For 10 films that contain platinum, the table reports surface energy, minimum direct gap and electron affinity as obtained from calculations with r2SCAN. These calculations were carried out in VASP.

| crystal | crystal structure | film | surface energy (J/m²) | minimum direct gap (eV) | electron affinity (eV) |
|---|---|---|---|---|---|
| Rb2PtI6(111) | Fm-3m | 19.3 Å | 0.073 | 0.8 | 4.936 |
| Na2PtH6(110) | Fm-3m | 7.7 Å | 0.317 | 4.2 | 2.314 |
| Na2PtC2(11-20) | P-3m1 | 4.5 Å | 0.471 | 1.0 | 1.854 |
| Cs2PtF6(110) | Fm-3m | 6.3 Å | 0.165 | 3.3 | 3.651 |
| Cs2PtH3F3(110) | Fmm2 | 6.2 Å | 0.170 | 3.1 | 2.539 |
| PtS(101) | P4_2/mmc | 15.1 Å | 0.922 | 0.7 | 4.974 |
| K2PtC2(11-20) | P-3m1 | 5.2 Å | 0.325 | 1.1 | 0.351 |
| PdPtAs4(001) | P2_1/c | 6.0 Å | 0.906 | 0.5 | 4.836 |
| Cs2PtC2(11-20) | P-3m1 | 8.6 Å | 0.346 | 0.9 | 1.253 |
| Ti2Pt2SiGe(11-20) | R3m | 8.3 Å | 2.187 | 0.2 | 4.157 |

Where the minimum direct gap is larger, the surface energy is usually lower. A counterexample is found in Na2PtH6(110) and Rb2PtI6(111). With 4.2 eV against 0.8 eV, Na2PtH6(110) has the larger minimum direct gap. With 0.317 J/m² against 0.073 J/m², its surface energy is still higher than that of Rb2PtI6(111). The surface energy ranges from 0.073 J/m² for Rb2PtI6(111) to 2.187 J/m² for Ti2Pt2SiGe(11-20).